Point defects in crystals that contain oxygen: gap between filled and empty levels and maximum atomic spin moment

The table lists gap between filled and empty levels and maximum atomic spin moment for 8 point defects in crystals that contain oxygen, calculated with r2SCAN in the unnamed code.

| crystal | crystal structure | defect | gap between filled and empty levels (eV) | max. spin moment of an atom (μB) |
|---|---|---|---|---|
| BaMoO4 | I4_1/a | Na-doped, cell of 24 atoms | 0.00 | 0.107 |
| BaWO4 | I4_1/a | Cs-doped, cell of 24 atoms | 0.00 | 0.115 |
| Li2TaNbO6 | R3 | Ti-doped, cell of 40 atoms | 0.00 | 0.206 |
| Ba2NbGaO6 | P4/mmm | Nb vacancy, cell of 39 atoms | 0.00 | 0.522 |
| ThZrTiO6 | Cm | Th vacancy, cell of 35 atoms | 0.75 | 0.646 |
| LaAlO3 | R-3c | Ta-doped, cell of 40 atoms | 0.83 | 0.899 |
| TiO2 | P4_2/mnm | Cr-doped, cell of 24 atoms | 0.51 | 1.708 |
| SrTiO3 | I4/mcm | Ru-doped, cell of 40 atoms | 0.84 | 3.029 |

On the whole, maximum atomic spin moment follows gap between filled and empty levels. Entries with a larger gap between filled and empty levels mostly show a larger maximum atomic spin moment. The Th vacancy in ThZrTiO6 and Cr-doped TiO2 deviate from this tendency. The Th vacancy in ThZrTiO6 has the larger gap between filled and empty levels of the two (0.75 eV against 0.51 eV), yet its maximum atomic spin moment is smaller than that of Cr-doped TiO2 (0.646 μB against 1.708 μB). A close match in gap between filled and empty levels between Ta-doped LaAlO3 and Ru-doped SrTiO3 (0.83 eV, 0.84 eV) is accompanied by a clear difference in maximum atomic spin moment (0.899 μB, 3.029 μB). The 3 crystals that contain barium have a mean gap between filled and empty levels of 0.00 eV. The others have a mean of 0.59 eV.